Below are 6 crystals of space group I4mm with their mean nearest-neighbour distance, Debye temperature and Poisson's ratio. All values were calculated with HSE06 using the unnamed code.

| crystal | mean nearest-neighbour distance (Å) | elastic Debye temperature (K) | Poisson's ratio |
|---|---|---|---|
| WSiGe | 2.613 | 560.9 | 0.16 |
| BaAuSi2Ge | 2.717 | 317.1 | 0.21 |
| BaCa3Sb2O | 2.775 | 265.4 | 0.22 |
| SrPdGe3 | 2.673 | 249.1 | 0.34 |
| BaSr3Sb2O | 2.914 | 240.9 | 0.22 |
| BaSr2CaSb2O | 2.821 | 237.7 | 0.23 |

Among these, BaSr3Sb2O has the largest mean nearest-neighbour distance (2.914 Å) and WSiGe has the smallest mean nearest-neighbour distance (2.613 Å). Crystals with a higher Debye temperature tend to have a smaller mean nearest-neighbour distance. Compare BaAuSi2Ge with SrPdGe3. Although the Debye temperature of BaAuSi2Ge is higher (317.1 K against 249.1 K), its mean nearest-neighbour distance is larger, at 2.717 Å against 2.673 Å.